I ran PBE calculations in the unnamed plane-wave code for 14 films that contain gallium. The table gives their surface energy, mean nearest-neighbour distance and band gap.

| crystal | crystal structure | film | surface energy (J/m²) | mean nearest-neighbour distance (Å) | band gap (eV) |
|---|---|---|---|---|---|
| AgGaS2(110) | I-42d | 6.1 Å | 0.35 | 2.3059 | 1.93 |
| AlGa5N6(10-10) | P31m | 9.6 Å | 1.65 | 1.9014 | 1.90 |
| Ga2SiGeO7(010) | Cm | 8.1 Å | 1.32 | 1.7482 | 1.88 |
| Ga3InSb2As2(11-20) | P3m1 | 4.3 Å | 0.27 | 2.5141 | 1.49 |
| GaP(110) | zinc blende | 7.8 Å | 0.74 | 2.3570 | 1.30 |
| GaIn3N4(010) | Cm | 3.5 Å | 0.99 | 1.9643 | 1.18 |
| Al3Ga3Sb2As4(010) | Cm | 18.8 Å | 0.64 | 2.5128 | 0.64 |
| YGaIn2N4(010) | Cm | 8.9 Å | 1.06 | 2.0466 | 0.62 |
| GaAlSb2(11-20) | R3m | 11.0 Å | 0.51 | 2.6769 | 0.60 |
| Al4GaAs4P(11-20) | R3m | 6.0 Å | 0.75 | 2.4323 | 0.39 |
| Ga3InSb4(11-20) | R3m | 6.7 Å | 0.41 | 2.7072 | 0.15 |
| GaIn5Pt3(100) | I-4m2 | 4.5 Å | 0.75 | 2.6899 | 0.00 |
| Li4GaNi5(110) | P4/m | 17.5 Å | 1.22 | 2.4510 | 0.00 |
| GaPt(001) | P2_13 | 9.9 Å | 0.99 | 2.5741 | 0.00 |

Mean nearest-neighbour distance and band gap mostly move in opposite directions. Where the mean nearest-neighbour distance is larger, the band gap is usually smaller. Against this, Ga3InSb2As2(11-20) has a larger mean nearest-neighbour distance than YGaIn2N4(010) (2.5141 Å against 2.0466 Å). Its band gap, 1.49 eV, is larger than that of YGaIn2N4(010), 0.62 eV. GaAlSb2(11-20) and Li4GaNi5(110) also go against the tendency. With 2.6769 Å against 2.4510 Å, GaAlSb2(11-20) has the larger mean nearest-neighbour distance. Its band gap of 0.60 eV is still larger than the 0.00 eV of Li4GaNi5(110). Ga3InSb2As2(11-20) has a mean nearest-neighbour distance of 2.5141 Å and Al3Ga3Sb2As4(010) one of 2.5128 Å, nearly the same. The band gap is 1.49 eV for Ga3InSb2As2(11-20) but 0.64 eV for Al3Ga3Sb2As4(010).